## Table of lattice parameter c and volume per atom for crystals of space group I4/mcm that contain antimony

This table gives the lattice parameter c and volume per atom for 6 crystals of space group I4/mcm that contain antimony. The values come from calculations with PBEsol, done in the unnamed plane-wave code.

```
crystal	c (Å)	volume per atom (Å³)
Ti5AlSb2	5.150	17.36
FeSb2	5.666	18.64
VSb2	5.510	19.49
TiSb2	5.707	20.96
TaSb2	5.773	21.54
MgSb2	6.127	24.65
```

In most cases, a larger volume per atom goes with a larger lattice parameter c. The tendency fails for VSb2 and FeSb2. Of the two, VSb2 has the larger volume per atom, with 19.49 Å³ against 18.64 Å³. But the lattice parameter c of VSb2 is smaller: 5.510 Å against 5.666 Å. At the top of the range in lattice parameter c stands MgSb2, with 6.127 Å. At the bottom stands Ti5AlSb2, with 5.150 Å.